## Crystals of three elements: Young's modulus, mean nearest-neighbour distance and minimum optical phonon frequency

Here are 12 crystals of three elements. The columns show Young's modulus, mean nearest-neighbour distance and minimum optical phonon frequency. These are calculated values. The method is PET-MAD-S 1.6, and the program is UPET.

| crystal | Young's modulus (GPa) | mean nearest-neighbour distance (Å) | min. optical phonon at Γ (cm⁻¹) |
|---|---|---|---|
| La2Se2S (P-6m2) | 28.02 | 2.92 | -67.00 |
| ZnCdTe2 (Pmc2_1) | 42.37 | 2.70 | 29.72 |
| Cd6TeSe5 (Cm) | 38.81 | 2.67 | 25.82 |
| NaHgP (P6_3mc) | 35.93 | 2.65 | 20.92 |
| Cd5TeS4 (R3m) | 41.98 | 2.57 | 25.09 |
| SiGeSn2 (Pmm2) | 72.70 | 2.56 | 65.83 |
| Al2AsP (C2) | 108.68 | 2.40 | 102.44 |
| CaPbF4 (P2_1/m) | 58.47 | 2.34 | 56.79 |
| ZrMo2N3 (P-6m2) | 357.56 | 2.18 | 72.81 |
| Sc5AlN6 (C2/m) | 394.99 | 2.17 | 183.50 |
| HfV3N4 (R-3m) | 309.60 | 2.10 | -247.41 |
| Ti4CN2 (I-4m2) | 346.83 | 2.08 | 232.95 |

- A higher Young's modulus mostly goes with a higher minimum optical phonon frequency. The link is not strict.
- An exception is HfV3N4 compared with ZnCdTe2. Its Young's modulus is higher: 309.60 GPa versus 42.37 GPa. Its minimum optical phonon frequency is lower: -247.41 cm⁻¹ versus 29.72 cm⁻¹.
- Among these crystals, Ti4CN2 has the highest minimum optical phonon frequency. HfV3N4 has the lowest one.

The table lists frequencies as negative numbers in some rows. By convention, a negative value marks an imaginary frequency. So the structure is not stable in this form.